Using GPAW 26.7.0, the maximum atomic spin moment, surface energy and work function of 17 films with (100) faces were calculated with PBE. The results are set out in the table below.

| crystal | crystal structure | film | max. spin moment of an atom (μB) | surface energy (J/m²) | work function (eV) |
|---|---|---|---|---|---|
| BaCoNiAs2(100) | I-4m2 | 4.0 Å | 0.894 | 0.71 | 4.2 |
| NbVO4(100) | Imm2 | 8.0 Å | 1.699 | 0.46 | 4.3 |
| LiFeAs(100) | P4/nmm | 3.8 Å | 2.061 | 1.01 | 4.1 |
| CrTeC(100) | Pmn2_1 | 8.5 Å | 2.127 | 0.38 | 4.5 |
| LaCeTeO2(100) | I4mm | 4.1 Å | 0.898 | 0.63 | 2.2 |
| TaMnSi4(100) | C2/m | 15.6 Å | 1.216 | 1.49 | 4.6 |
| Fe2As(100) | P4/nmm | 3.7 Å | 2.393 | 1.10 | 4.5 |
| TiVO4(100) | Cmmm | 13.0 Å | 0.957 | 0.21 | 5.7 |
| CrFeBP(100) | Pmn2_1 | 5.1 Å | 2.046 | 1.65 | 4.8 |
| CrGeTe2(100) | Pnnm | 10.2 Å | 3.477 | 0.30 | 4.5 |
| CaCo2P2(100) | I4/mmm | 7.7 Å | 0.000 | 1.24 | 4.1 |
| MgCu2O3(100) | Pmmn | 6.1 Å | 0.396 | 0.79 | 4.6 |
| MnCoSi(100) | Pnma | 8.6 Å | 3.404 | 2.19 | 4.0 |
| ZrTiCoSi2(100) | I-4m2 | 5.7 Å | 0.466 | 1.81 | 4.0 |
| NaMnP(100) | P4/nmm | 9.4 Å | 2.767 | 0.95 | 3.1 |
| TiTaO4(100) | I-4m2 | 7.9 Å | 0.512 | 0.71 | 3.6 |
| BaCoCuAs2(100) | I-4m2 | 4.1 Å | 0.119 | 0.58 | 4.3 |

Of all the crystals listed, CrGeTe2(100) has the largest maximum atomic spin moment (3.477 μB) and CaCo2P2(100) the smallest (0.000 μB). The maximum atomic spin moment and the work function of these crystals do not appear to be related in any clear way. Averaged over the 3 crystals that contain chromium, the maximum atomic spin moment is 2.550 μB. Over the remaining crystals it is 1.270 μB.